Crystals of space group C2 that contain sulfur: density and minimum direct gap

Listed are 13 crystals of space group C2 that contain sulfur with their density and minimum direct gap, as calculated with PBEsol in VASP.

```
crystal      density (g/cm³)  minimum direct gap (eV)
Li6HS2Cl                1.41                     3.80
K6HS2Cl                 1.49                     2.24
Na6HS2Cl                1.56                     2.64
SiGeS2O2                2.92                     2.39
Mg6TeSe3S2              3.07                     2.31
MgZn4CdS6               3.96                     1.99
Al2Cu2TeS3              4.20                     1.16
HfTiSe2S2               4.52                     1.66
Li2In2Te3S              4.62                     1.38
ZnAlInTe2S2             4.65                     0.94
Ga2Cu2Te3S              5.79                     0.41
Cu2B2Te3S               6.13                     0.75
In2Au2S3O3              7.23                     0.88
```

In2Au2S3O3 has the highest density in the table, 7.23 g/cm³. The lowest density, 1.41 g/cm³, belongs to Li6HS2Cl. Crystals with a larger minimum direct gap mostly have a lower density.

SiGeS2O2 departs from this. Its minimum direct gap is larger than that of K6HS2Cl (2.39 eV against 2.24 eV), yet its density is higher (2.92 g/cm³ against 1.49 g/cm³). The tendency also fails for In2Au2S3O3 and Ga2Cu2Te3S. With minimum direct gap values of 0.88 eV and 0.41 eV, In2Au2S3O3 has the larger minimum direct gap, yet its density, 7.23 g/cm³, is higher than that of Ga2Cu2Te3S, 5.79 g/cm³. The mean density is 1.49 g/cm³ for the 3 crystals that contain chlorine and 4.71 g/cm³ for the remainder.